Table of density and minimum optical phonon frequency for crystals of three elements

For 7 crystals of three elements, the density and minimum optical phonon frequency below were calculated with PBEsol using VASP.

| crystal | structure | density (g/cm³) | min. optical phonon at Γ (cm⁻¹) |
|---|---|---|---|
| Ge2SeS | R-3m | 5.256 | -83.35 |
| Rb2PtGe2 | P-3m1 | 4.140 | 18.58 |
| Zn3HgSe4 | P3m1 | 6.176 | 23.88 |
| SrHg2As2 | R-3m | 7.778 | 35.85 |
| RbCaAs | P4/nmm | 3.253 | 46.06 |
| BaHfZn2 | P4/mmm | 8.214 | 65.54 |
| B2SbP | R3m | 4.935 | 145.74 |

The minimum optical phonon frequency is highest for B2SbP and lowest for Ge2SeS, at 145.74 cm⁻¹ and -83.35 cm⁻¹. The minimum optical phonon frequency shows no clear dependence on the density in these data. Where a frequency in the table is negative, the mode is imaginary and the structure as given is not stable.